# Change in volume per atom and distance to the site's neighbours in a set of point defects in crystals that contain silicon

In this example we look at 13 point defects in crystals that contain silicon. For each of them the table gives the change in volume per atom and distance to the site's neighbours, all calculated with PET-OMat-S using UPET.

\begin{tabular}{lrrrr}
\hline
crystal & crystal structure & defect & change in volume (\%) & mean distance to neighbours (Å) \\
\hline
Si5C & P-6m2 & 25\% O & 2.544 & 2.0701 \\
OsSi & R3 & 25\% Ir, +1\% biaxial strain in the (111) plane & 0.718 & 2.4174 \\
Ti4Si3Ge & Pmmm & 25\% Nb & 2.459 & 2.8299 \\
Mg2SiSnN4 & I-4 & Ga-doped, cell of 32 atoms & -1.284 & 1.9748 \\
Si2Ge & Pm & 12.5\% Ga & 1.689 & 2.4500 \\
WSi2 & P6\_222 & Au-doped, cell of 27 atoms & 2.033 & 2.6923 \\
NiPdPt2Si4 & Pm & 25\% Au & 1.590 & 2.7372 \\
Co3NiSi8 & Pm-3m & Cu-doped, cell of 48 atoms & 0.443 & 2.3867 \\
CaSi2 & R-3m & Sn-doped, cell of 24 atoms & 3.240 & 2.5883 \\
Si5Ge3 & P-43m & As-doped, cell of 64 atoms & 0.233 & 2.4665 \\
SiGe3 & C2/m & 16.7\% Bi & 11.860 & 2.7710 \\
V5SiB2 & I4/mcm & 25\% Cl & 3.105 & 2.3017 \\
MgSiO3 & C2/m & 16.7\% Sb & 10.118 & 2.3663 \\
\hline
\end{tabular}

The change in volume per atom and the distance to the site's neighbours do not seem to follow each other in any clear way for the crystals listed. If we sort the table by change in volume per atom, SiGe3 with 16.7% Bi comes out on top with 11.860 %, and Ga-doped Mg2SiSnN4 sits at the bottom with -1.284 %.